**Results for crystals of space group Pm that contain selenium: volume per atom, density and band gap**

The table below holds the volume per atom, density and band gap of 14 crystals of space group Pm that contain selenium, obtained from vdW-DF-cx calculations performed in SIESTA.

| crystal | volume per atom (Å³) | density (g/cm³) | band gap (eV) |
|---|---|---|---|
| Mg4Se3S | 26.0 | 2.9 | 2.860 |
| Na10In2Se7S | 26.3 | 3.3 | 1.535 |
| Ge4Se3S | 22.5 | 5.2 | 0.661 |
| Zn3Cd3Te2Se2S2 | 26.6 | 5.3 | 0.645 |
| Ge4TeSe3 | 24.8 | 5.5 | 0.455 |
| ZrHfSe3S3 | 21.6 | 5.8 | 0.180 |
| Sn4Se3S | 26.3 | 5.9 | 0.601 |
| Nb2W2TeSeS6 | 19.7 | 6.7 | 0.000 |
| ZrHfTe3Se3 | 26.1 | 7.1 | 0.000 |
| PtSnSe3S | 22.8 | 7.1 | 0.148 |
| PtMoTe2Se2 | 23.7 | 8.2 | 0.000 |
| W3MoSe8 | 20.9 | 8.5 | 0.000 |
| PtWTe2Se2 | 23.7 | 9.3 | 0.000 |
| PtReTe2Se2 | 23.1 | 9.5 | 0.000 |

Crystals with a larger band gap tend to have a lower density. The trend does not hold for PtSnSe3S and Nb2W2TeSeS6. Although the band gap of PtSnSe3S is larger (0.148 eV versus 0.000 eV), its density, 7.1 g/cm³, is higher than that of Nb2W2TeSeS6, 6.7 g/cm³. For the 8 crystals that contain sulfur, the band gap averages 0.829 eV, compared with 0.076 eV for the rest.